Table of outward shift of the neighbours and maximum shift of a host atom for point defects in crystals that contain oxygen

The following table covers 14 point defects in crystals that contain oxygen and gives their outward shift of the neighbours and maximum shift of a host atom as calculated with MACE-MPA-0+D3(BJ) in MACE 0.3.16.

| crystal | crystal structure | defect | mean outward shift of neighbours (Å) | max. shift of a host atom (Å) |
|---|---|---|---|---|
| BaSrTi2O6 | R3m | Ti vacancy (site 2 of 2), cell of 29 atoms | 0.209 | 0.7 |
| ZrTi2Pb3O9 | P4mm | O vacancy (site 2 of 6), cell of 29 atoms | 0.193 | 0.2 |
| SnSiO4 | Cmmm | Sn-on-Si antisite, +0.8% biaxial strain in the (001) plane, cell of 24 atoms | 0.189 | 0.2 |
| Al2O3 | R-3 | Al vacancy (site 1 of 3), cell of 69 atoms | 0.154 | 0.2 |
| MgV2O6 | Amm2 | O vacancy (1-fold site), cell of 35 atoms | 0.140 | 0.1 |
| GaInO3 | R32 | In-on-Ga antisite, cell of 40 atoms | 0.117 | 0.2 |
| YVO4 | I4_1/amd | Y vacancy, cell of 35 atoms | 0.112 | 0.2 |
| Si3GeO8 | C2/m | Si vacancy (site 2 of 2), cell of 35 atoms | 0.087 | 0.1 |
| KBe2BO3F2 | R32 | B vacancy, cell of 35 atoms | 0.079 | 0.1 |
| Ta2NbSbO10 | Cm | O vacancy (site 5 of 8), cell of 27 atoms | -0.006 | 2.5 |
| MgZn2O3 | Cm | Mg-on-Zn antisite (site 3 of 4), cell of 36 atoms | -0.021 | 0.0 |
| LiMnRhO4 | Imma | Mn-on-Rh antisite, cell of 28 atoms | -0.091 | 0.1 |
| K6Si2O7 | P2_1/c | O vacancy (site 2 of 4), cell of 29 atoms | -0.144 | 0.2 |
| MgZnO2 | P3m1 | O vacancy (site 2 of 8), cell of 47 atoms | -0.272 | 0.4 |

These results do not tie the outward shift of the neighbours to the maximum shift of a host atom in any consistent way. The Ti vacancy in BaSrTi2O6 has the largest outward shift of the neighbours in the table, at 0.209 Å, and the O vacancy in MgZnO2 the smallest, at -0.272 Å. Splitting the table, the 3 crystals that contain magnesium give a mean outward shift of the neighbours of -0.051 Å, the remaining ones 0.082 Å.